**Table of formation energy, minimum direct gap and lattice parameter c for crystals of space group I4_1/a that contain oxygen**

The following table holds the formation energy, minimum direct gap and lattice parameter c of 9 crystals of space group I4_1/a that contain oxygen. The values come from calculations in SIESTA 5.4.2 with PW91. The mean atomic mass follows from the chemical formula and is not a result of the calculations.

| crystal | mean atomic mass (u) | formation energy (eV/atom) | minimum direct gap (eV) | c (Å) |
|---|---|---|---|---|
| Au2PbO4 | 95.02 | −0.548 | 0.60 | 10.3639 |
| BaAu2O4 | 85.04 | −1.170 | 1.38 | 10.4164 |
| SrAu2O4 | 77.94 | −1.201 | 1.43 | 10.3074 |
| CaAu2O4 | 71.14 | −1.186 | 1.47 | 10.1699 |
| VInO4 | 38.29 | −2.034 | 1.62 | 11.1964 |
| LuVO4 | 48.32 | −3.051 | 2.47 | 11.1225 |
| YVO4 | 33.97 | −3.118 | 2.68 | 11.2955 |
| HfSnO4 | 60.20 | −2.493 | 2.74 | 10.6789 |
| ZrTiO4 | 33.85 | −3.447 | 3.21 | 10.5601 |

Across the table, the lattice parameter c mostly decreases as the mean atomic mass increases. Au2PbO4 and CaAu2O4 depart from this tendency. The mean atomic mass of Au2PbO4 is higher (95.02 u against 71.14 u), but its lattice parameter c is larger (10.3639 Å against 10.1699 Å). Replacing one element by the next one down its group gives the series CaAu2O4 10.1699 Å, SrAu2O4 10.3074 Å, BaAu2O4 10.4164 Å. The lattice parameter c increases at each step.